For 18 crystals of space group Pm, the table gives the density, formation energy and mean nearest-neighbour distance as calculated with r2SCAN+D3(BJ)-ATM in the unnamed plane-wave code. Unlike the other columns, the mean atomic mass comes directly from the formula rather than from the calculations.

```
crystal       density (g/cm³)  mean atomic mass (u)  formation energy (eV/atom)  mean nearest-neighbour distance (Å)
W4Te3Se5                 9.17                   126                      −0.404                                 2.58
WSeS                     8.37                    98                      −0.804                                 2.45
GaIn3Sb2AsP              5.47                    95                      −0.266                                 2.56
Sn4Se7S                  5.60                    88                      −0.454                                 2.68
LaBr2Cl                  4.70                    84                      −2.626                                 3.03
Cd2Bi2BrClO4             7.05                    82                      −1.384                                 2.26
ReMoS4                   6.32                    68                      −0.752                                 2.38
TiSnSe2S2                4.63                    65                      −0.908                                 2.51
ZrHfSn2S8                4.56                    64                      −1.208                                 2.54
As2SeSBrCl               4.28                    63                      −0.424                                 2.48
Al3GaSb2AsP              4.16                    63                      −0.381                                 2.46
ZrTiSe3S3                4.59                    59                      −1.225                                 2.39
Zr4S5O3                  4.28                    48                      −2.392                                 2.28
K2TaNbO6                 5.83                    45                      −2.884                                 2.10
ZrTiS6                   3.47                    41                      −1.368                                 2.29
HfSi2GeO8                6.50                    36                      −2.745                                 1.83
Si2GeSnO8                5.69                    31                      −2.300                                 1.82
ZrSi2GeO8                5.16                    29                      −2.713                                 1.83
```

The mean nearest-neighbour distance mostly increases along with the mean atomic mass: a higher mean atomic mass usually comes with a larger mean nearest-neighbour distance. Compared with As2SeSBrCl, Cd2Bi2BrClO4 has a higher mean atomic mass (82 u against 63 u) but a smaller mean nearest-neighbour distance (2.26 Å against 2.48 Å), contrary to the trend. LaBr2Cl has the largest mean nearest-neighbour distance in the table (3.03 Å), and Si2GeSnO8 has the smallest mean nearest-neighbour distance (1.82 Å).

Whether each of these crystals can actually be made lies outside what these calculations show, and some exist only on paper.